Band gap and shear modulus computed for crystals of space group Pmn2_1

Below you will find 6 crystals of space group Pmn2_1, each with its band gap and shear modulus as calculated in VASP 6.6.1 with PBEsol.

```json
[
  {"crystal": "PbSO4", "band gap (eV)": 4.0, "shear modulus (GPa)": 17},
  {"crystal": "RuAsN", "band gap (eV)": 0.0, "shear modulus (GPa)": 138},
  {"crystal": "BeCdO2", "band gap (eV)": 0.9, "shear modulus (GPa)": 63},
  {"crystal": "AlCuS2", "band gap (eV)": 0.4, "shear modulus (GPa)": 31},
  {"crystal": "Ga2SbAs", "band gap (eV)": 0.0, "shear modulus (GPa)": 35},
  {"crystal": "Ru2AsP", "band gap (eV)": 0.0, "shear modulus (GPa)": 73}
]
```

If you separate out the 3 crystals that contain arsenic, their mean band gap is 0.0 eV, compared with 1.8 eV for the rest. As a rough guide, the crystals whose shear modulus is higher are mostly the ones whose band gap is smaller. Compare BeCdO2 with AlCuS2: the shear modulus is 63 GPa for BeCdO2 and 31 GPa for AlCuS2, so BeCdO2 has the higher shear modulus. Even so, its band gap of 0.9 eV is larger than the 0.4 eV of AlCuS2.